We calculated mean nearest-neighbour distance, electron affinity and ionisation energy for 15 films with (100) faces with PBE in VASP, and the results are collected in the table below.

```
crystal           crystal structure    film  mean nearest-neighbour distance (Å)  electron affinity (eV)  ionisation energy (eV)
SnO2(100)                    rutile   9.7 Å                                2.059                   6.600                     8.0
GeSnO4(100)                 P-42_1m   7.0 Å                                1.908                   6.332                     8.0
ZrO2(100)                  P4_2/nmc   7.2 Å                                2.025                   2.486                     6.0
Al3Ga2As2P3(100)               Imm2   4.0 Å                                2.333                   3.654                     5.7
Al2GaP3(100)                  I-4m2   5.8 Å                                2.356                   5.069                     5.6
Mg2SiSnN4(100)                  I-4   9.5 Å                                1.873                   5.302                     5.3
Al2GaAs3(100)                 I-4m2   6.0 Å                                2.470                   4.904                     5.2
In5AsP4(100)                   Imm2   8.5 Å                                2.565                   4.034                     5.2
Al4InSb5(100)                  Imm2   4.5 Å                                2.666                   3.679                     5.1
In3SbAs2(100)                  Imm2   6.7 Å                                2.706                   4.338                     4.8
Pb5SeS4(100)                   Immm   4.3 Å                                2.748                   3.154                     4.8
CoMoSi(100)                    Pnma   6.0 Å                                2.352                   4.610                     4.6
TiBrCl(100)                  P4/nmm  11.5 Å                                2.606                   3.883                     4.4
YInN2(100)                   P4/nmm   6.9 Å                                2.258                   3.628                     3.9
Na5SrCaP3(100)                I-4m2   9.9 Å                                2.912                   2.301                     2.4
```

In most cases a larger mean nearest-neighbour distance goes along with a lower ionisation energy. The trend breaks for In5AsP4(100) and YInN2(100). With 2.565 Å against 2.258 Å, the mean nearest-neighbour distance of In5AsP4(100) is larger, while its ionisation energy of 5.2 eV is higher than the 3.9 eV of YInN2(100). SnO2(100) and Mg2SiSnN4(100) do not follow the trend either. The mean nearest-neighbour distance of SnO2(100) is larger (2.059 Å versus 1.873 Å), while its ionisation energy is higher (8.0 eV versus 5.3 eV for Mg2SiSnN4(100)). For GeSnO4(100) and Mg2SiSnN4(100) the mean nearest-neighbour distance is almost equal (1.908 Å vs. 1.873 Å), whereas the ionisation energy is clearly different (8.0 eV vs. 5.3 eV). Na5SrCaP3(100) comes out on top for mean nearest-neighbour distance with 2.912 Å, while Mg2SiSnN4(100) sits at the bottom with 1.873 Å.